Using the unnamed code at the r2SCAN level, the Drude plasma energy, Poisson's ratio and transverse speed of sound were worked out for 18 crystals that contain molybdenum, as the table shows.

\begin{tabular}{lrrrr}
\hline
crystal & structure & Drude plasma energy (eV) & Poisson's ratio & transverse speed of sound (km/s) \\
\hline
WMoSi2Ge2 & P4mm & 2.3 & 0.162 & 4.350 \\
MoP2 & C2/m & 2.7 & 0.224 & 4.595 \\
Zr2MoC2N & P3m1 & 3.1 & 0.238 & 4.729 \\
MoC & WC type & 4.2 & 0.216 & 5.429 \\
TaMoN & R3m & 4.3 & 0.411 & 2.113 \\
TaMoC2 & P-6m2 & 4.5 & 0.260 & 4.071 \\
WMoC & I-4m2 & 4.5 & 0.251 & 3.778 \\
NbMoN2 & Imm2 & 4.8 & 0.248 & 4.960 \\
VMoC & P3m1 & 5.2 & 0.254 & 4.487 \\
PtIrWMo & Pmm2 & 5.5 & 0.262 & 3.166 \\
WMoC & Pmn2\_1 & 6.0 & 0.280 & 3.609 \\
TiMo3 & Cmmm & 6.6 & 0.312 & 3.303 \\
Nb2Mo3 & R-3m & 6.9 & 0.331 & 3.047 \\
TaNbMo2 & Cmm2 & 7.2 & 0.342 & 2.627 \\
TaNbMo & P3m1 & 7.2 & 0.371 & 2.223 \\
NbMo3 & Cmmm & 7.5 & 0.310 & 3.309 \\
TaNbMo2 & Cmmm & 7.6 & 0.358 & 2.490 \\
NbWMo2 & Heusler & 7.6 & 0.305 & 3.125 \\
\hline
\end{tabular}

The mean Drude plasma energy was 7.0 eV for the 7 crystals that contain niobium and 4.4 eV for the remainder. Broadly, the crystals with the higher Poisson's ratios were also those with the higher Drude plasma energies. A counterexample came from TaMoN and NbWMo2: with 0.411 the Poisson's ratio of TaMoN was higher than the 0.305 of NbWMo2, but its Drude plasma energy of 4.3 eV was lower than 7.6 eV.